### The maximum zone-centre phonon frequency without LO shift, minimum optical phonon frequency and density of crystals of space group P6_3/mmc

The maximum zone-centre phonon frequency without LO shift, minimum optical phonon frequency and density of 7 crystals of space group P6_3/mmc were computed with PET-OMat-S. UPET 0.3.1 was used for all runs, and the table shows the results.

| crystal | max. phonon at Γ, no LO shift (cm⁻¹) | min. optical phonon at Γ (cm⁻¹) | density (g/cm³) |
|---|---|---|---|
| ScTi2N | 544.41 | 46.47 | 4.209 |
| MgCuP | 324.34 | 71.24 | 4.203 |
| YMgGe | 304.30 | 55.29 | 4.715 |
| CoAgO2 | 655.20 | 42.02 | 7.396 |
| Hf3Ta2Si | 450.10 | -98.93 | 12.724 |
| MoN2 | 1062.96 | 165.55 | 7.174 |
| CeIrAs | 228.05 | -28.53 | 10.966 |

At the top of the range in density is Hf3Ta2Si, with 12.724 g/cm³. At the bottom is MgCuP, with 4.203 g/cm³. The density and the minimum optical phonon frequency tend to move in opposite directions. A higher density usually comes with a lower minimum optical phonon frequency. An exception to the trend: MoN2 has a higher density than ScTi2N (7.174 g/cm³ against 4.209 g/cm³), but a higher minimum optical phonon frequency (165.55 cm⁻¹ against 46.47 cm⁻¹). Imaginary phonon frequencies are shown in the table with a negative sign. Any such value means that this form of the structure is not stable.